We consider here 11 crystals of three elements, whose Fermi velocities were computed with PBE+SOC in Elk 10.4.9 and are listed in the table that follows. The crystal structures had previously been relaxed with PBEsol. The mean atomic mass is not a result of the calculations but follows directly from the chemical formula.

| crystal | structure | mean atomic mass (u) | mean Fermi velocity (×10⁵ m/s) |
|---|---|---|---|
| LuInAu2 | Heusler | 171 | 8.775 |
| LuInAg2 | Heusler | 126 | 7.647 |
| Ta2SiGe | Pmmm | 116 | 7.094 |
| LiIn2Ru | Heusler | 84 | 6.410 |
| LiRuPb2 | Heusler | 131 | 4.620 |
| LiY2Ru | Heusler | 71 | 4.484 |
| Ti2SiGe | Pmmm | 49 | 3.944 |
| MnNiSe2 | P-3m1 | 68 | 3.384 |
| TiAlRu2 | Heusler | 69 | 3.308 |
| CoNiSe2 | P-3m1 | 69 | 3.260 |
| FeNiSe2 | P-3m1 | 68 | 2.532 |

A higher Fermi velocity tends to accompany a higher mean atomic mass in this table. The tendency does not hold for Ti2SiGe and CoNiSe2. Although the Fermi velocity of Ti2SiGe is higher (3.944 ×10⁵ m/s as against 3.260 ×10⁵ m/s), its mean atomic mass of 49 u is lower than the 69 u of CoNiSe2. Another case of this kind concerns Ta2SiGe and LiRuPb2. Although the Fermi velocity of Ta2SiGe is higher (7.094 ×10⁵ m/s, as opposed to 4.620 ×10⁵ m/s for LiRuPb2), its mean atomic mass is lower, namely 116 u against 131 u. If one separates the 3 crystals that contain indium from the others, the mean Fermi velocity is 7.611 ×10⁵ m/s in the first group and 4.078 ×10⁵ m/s in the second. Of the crystals in the table, LuInAu2 has the highest Fermi velocity, at 8.775 ×10⁵ m/s, and FeNiSe2 the lowest, at 2.532 ×10⁵ m/s.